# Crystals of space group C2: Debye temperature, Poisson's ratio, formation energy and minimum optical phonon frequency

We look at the Debye temperature, Poisson's ratio, formation energy and minimum optical phonon frequency of 11 crystals of space group C2. The numbers are calculated, not measured. The method is SevenNet-l3i5, and the program is SevenNet 0.13.0.

```
crystal,elastic Debye temperature (K),Poisson's ratio,formation energy (eV/atom),min. optical phonon at Γ (cm⁻¹)
HfSi5Ge6,251,0.37,0.138,43
LiAl4Cu3O8,449,0.32,-2.107,59
ScAlSi2O7,700,0.31,-2.989,106
Ga3In2N5,464,0.30,-0.251,129
Ga3In2As5,254,0.29,-0.301,68
Ga3In2Sb5,178,0.28,-0.128,48
TiNbSi3Ge,493,0.28,-0.515,126
Mg2SiSnN4,601,0.28,-0.759,112
Ge2SnO6,261,0.27,-1.525,100
Ga3In2P5,344,0.25,-0.340,83
GeC3O8,672,0.19,-1.009,107
```

A higher Debye temperature usually means a higher minimum optical phonon frequency in this table. The link is a tendency, not an exact one. One exception is ScAlSi2O7 against Ga3In2N5. ScAlSi2O7 has the higher Debye temperature (700 K against 464 K). Yet its minimum optical phonon frequency is lower: 106 cm⁻¹ against 129 cm⁻¹. Ga3In2N5 has the highest minimum optical phonon frequency here, 129 cm⁻¹. HfSi5Ge6 has the lowest, 43 cm⁻¹.